Using SevenNet-l3i5 as implemented in SevenNet, the change in volume per atom and distance to the site's neighbours were calculated for 9 niobium-doped crystals. The results are shown below.

```
crystal    crystal structure                      defect  change in volume (%)  mean distance to neighbours (Å)
TiSiO4                  Cmmm  Nb-doped, cell of 24 atoms                   2.0                           2.0099
ZrTi2Ga4              I4/mmm  Nb-doped, cell of 28 atoms                  -0.8                           2.7664
Sr2ZrTiO6               I4/m  Nb-doped, cell of 40 atoms                  -0.5                           2.0291
TiO2                P4_2/mnm  Nb-doped, cell of 24 atoms                   2.2                           2.0173
TiGe2SnO6                R3m  Nb-doped, cell of 40 atoms                   1.8                           2.0446
Li2ZrWO6                  R3  Nb-doped, cell of 40 atoms                   0.7                           2.0210
ZrHf3O8                P-4m2  Nb-doped, cell of 24 atoms                  -0.3                           2.0610
TiN                rock salt  Nb-doped, cell of 32 atoms                   0.9                           2.1775
WO3                   P4/ncc  Nb-doped, cell of 32 atoms                   2.2                           1.9584
```

Here the distance to the site's neighbours and the change in volume per atom tend to move in opposite directions. Check Nb-doped TiN and Nb-doped Sr2ZrTiO6 for yourself. Nb-doped TiN has the larger distance to the site's neighbours (2.1775 Å, against 2.0291 Å for Nb-doped Sr2ZrTiO6), yet its change in volume per atom (0.9 %) is larger than that of Nb-doped Sr2ZrTiO6 (-0.5 %). The 4 crystals that contain zirconium have a mean change in volume per atom of -0.2 %. The others have a mean of 1.8 %.